Current results on minimum direct gaps for crystals of two elements

I have now computed minimum direct gaps for 15 crystals of two elements with PBEsol, running GPAW 26.7.0 with local orbitals, and the results are collected in the following table. Mean atomic masses follow from the formulas alone. They are not output of the calculations.

```
crystal    structure  mean atomic mass (u)  minimum direct gap (eV)
ZnSe          P6_3mc                  72.2                      1.3
MgSe     zinc blende                  51.6                      2.4
AgCl       rock salt                  71.7                      3.0
FeS2            Pnnm                  40.0                      1.2
SiS2           I-42d                  30.7                      3.3
TiO2        fluorite                  26.6                      1.7
In2Se3          P6_1                  93.3                      1.0
Ga2Se3        P6_122                  75.3                      1.1
In2Te5          I4/m                 123.9                      0.8
ZrO2          P2_1/c                  41.1                      3.5
Nb2O5           Pmmn                  38.0                      2.6
SiSe2         P3_121                  62.0                      1.6
MgS        rock salt                  28.2                      3.7
BeSe     zinc blende                  44.0                      4.2
Sb2Se3          P6_1                  96.1                      1.0
```

The minimum direct gap ranges from 0.8 eV for In2Te5 to 4.2 eV for BeSe. Broadly, a crystal with a higher mean atomic mass has a smaller minimum direct gap in these results.

The trend fails for BeSe and TiO2. BeSe leads in mean atomic mass, 44.0 u to 26.6 u, and yet its minimum direct gap of 4.2 eV is larger than the 1.7 eV of TiO2. I compared ZnSe and AgCl, whose mean atomic mass is almost the same at 72.2 u and 71.7 u. Their minimum direct gap, however, is clearly different, 1.3 eV for the first and 3.0 eV for the second.